**Point defects in crystals that contain silicon: calculated maximum gap near the Fermi level and distance to the site's neighbours**

Calculations with PBEsol in the unnamed plane-wave code provide the maximum gap near the Fermi level and distance to the site's neighbours of the 18 point defects in crystals that contain silicon compiled below.

| crystal | crystal structure | defect | max. gap near the Fermi level (eV) | mean distance to neighbours (Å) |
|---|---|---|---|---|
| SiBiTe3 | – | 25% Sn, sheet | 0.9 | 3.075 |
| ZnCu2SiSe4 | Pmn2_1 | 25% Cd | 0.5 | 2.621 |
| ZnSiP2 | I-42d | Hg-doped, cell of 40 atoms | 1.2 | 2.488 |
| SiGe5N8 | Pm | Se-doped, cell of 28 atoms | 1.5 | 2.478 |
| SiGe4 | R-3m | Al-doped, cell of 70 atoms | 0.2 | 2.456 |
| VCoSi | half-Heusler | 12.5% Pd | 0.5 | 2.436 |
| TiNiSi | half-Heusler | Co-doped, cell of 24 atoms | 0.8 | 2.371 |
| MgCdSiSnO6 | R3 | Cu-doped, cell of 40 atoms | 1.4 | 2.161 |
| Si2GeN4 | Pm | 12.5% Bi | 1.7 | 2.127 |
| Si4SnC5 | Cm | Sb-doped, cell of 50 atoms | 1.0 | 2.102 |
| In2Si2O7 | C2/m | Hf-doped, cell of 33 atoms | 2.8 | 2.087 |
| SiO2 | P3_221 | 8.33% Au | 2.5 | 1.926 |
| Si2Ge3SnN8 | Pm | V-doped, cell of 42 atoms | 1.2 | 1.924 |
| Si3GeO8 | Immm | Ga-doped, cell of 48 atoms | 4.0 | 1.917 |
| SiSn6O8 | F-43m | 16.7% Ge | 1.4 | 1.885 |
| Si2CN4 | Aea2 | Sn-doped, cell of 28 atoms | 1.9 | 1.884 |
| TiSiO4 | P2 | N-doped, cell of 36 atoms | 2.7 | 1.883 |
| Si3N4 | P6_3/m | O-doped, cell of 42 atoms | 4.0 | 1.801 |

In most cases, the distance to the site's neighbours is smaller where the maximum gap near the Fermi level is larger. Se-doped SiGe5N8 and Sb-doped Si4SnC5 depart from this tendency. Se-doped SiGe5N8 has the larger maximum gap near the Fermi level (1.5 eV against 1.0 eV), yet its distance to the site's neighbours (2.478 Å) is larger than that of Sb-doped Si4SnC5 (2.102 Å). For the 6 crystals that contain oxygen, the maximum gap near the Fermi level averages 2.5 eV. The other crystals average 1.3 eV.